# Density and lattice parameter a in a set of crystals of space group I222

Here we look at 9 crystals of space group I222. Their density and lattice parameter a were calculated with PBE in VASP 6.6.1 and are given in the table. The column with the mean atomic mass needs no calculation, since the formula fixes it.

| crystal | density (g/cm³) | mean atomic mass (u) | a (Å) |
|---|---|---|---|
| Mg14SiGeN12 | 3.058 | 21.8 | 5.506 |
| Na4VSbAs4 | 3.385 | 56.4 | 6.584 |
| K3Nb2Ag6PS12 | 3.782 | 56.9 | 6.666 |
| Cs4VInP4 | 3.788 | 82.1 | 6.311 |
| GaInS2 | 4.284 | 62.2 | 6.387 |
| GaInSe2 | 5.319 | 85.6 | 6.618 |
| GaInTe2 | 5.850 | 109.9 | 7.006 |
| GaTlSe2 | 6.505 | 108.0 | 6.800 |
| BaHg2SnSe4 | 6.543 | 121.6 | 6.994 |

Crystals with a higher mean atomic mass mostly have a larger lattice parameter a as well. Cs4VInP4 and Na4VSbAs4 go against this. Although Cs4VInP4 has the higher mean atomic mass of the two, 82.1 u against 56.4 u, its lattice parameter a is smaller, 6.311 Å against 6.584 Å. Of the crystals in the table, GaInTe2 has the largest lattice parameter a, at 7.006 Å, and Mg14SiGeN12 has the smallest lattice parameter a, at 5.506 Å. The mean lattice parameter a is 6.804 Å for the 3 crystals that contain selenium and 6.410 Å for those that do not.

The volumes from PBE usually come out slightly larger than measured ones, so the corresponding densities are slightly too low. A calculation of this type does not establish that a crystal can be made, and some of the crystals considered here exist only on paper.